Computed distance to the site's neighbours, change in volume per atom and substitution energy for niobium-doped crystals

The data set covers 10 niobium-doped crystals. For each of them it gives the distance to the site's neighbours, change in volume per atom and substitution energy, calculated with PET-OMat-S using UPET.

| crystal | crystal structure | defect | mean distance to neighbours (Å) | change in volume (%) | substitution energy (eV) |
|---|---|---|---|---|---|
| TiO2 | P4_2/mnm | Nb-doped, cell of 24 atoms | 2.02 | 2.1 | 1.504 |
| GeO2 | Pbcn | Nb-doped, cell of 24 atoms | 2.03 | 4.5 | −1.928 |
| La2Ti2O7 | Fd-3m | Nb-doped, cell of 44 atoms | 2.03 | 0.9 | 1.015 |
| ZrTi2N3 | P-3m1 | Nb-doped, cell of 24 atoms | 2.21 | 1.1 | 1.523 |
| WMoN2 | P-3m1 | Nb-doped, cell of 36 atoms | 2.21 | 0.4 | −1.310 |
| Ti3Ta3Al2C4 | P-3m1 | Nb-doped, cell of 48 atoms | 2.26 | 0.1 | 0.266 |
| WSi2 | P6_222 | Nb-doped, cell of 27 atoms | 2.65 | 0.8 | −0.884 |
| TaSi2 | P6_422 | Nb-doped, cell of 27 atoms | 2.71 | 0.1 | −0.238 |
| TaW | P2/m | Nb-doped, cell of 32 atoms | 2.80 | 0.0 | 0.088 |
| In | hcp | Nb-doped, cell of 36 atoms | 3.22 | −2.2 | 1.574 |

Crystals with a larger distance to the site's neighbours mostly have a smaller change in volume per atom, though not every pair follows this. Against this tendency, Nb-doped GeO2 has a larger distance to the site's neighbours than Nb-doped TiO2 (2.03 Å against 2.02 Å) but a larger change in volume per atom (4.5 % against 2.1 %). For the crystals that contain oxygen, 3 in number, the mean change in volume per atom is 2.5 %. The rest come to 0.0 %. The defects are neutral, and their energies are for atoms exchanged with the pure elements.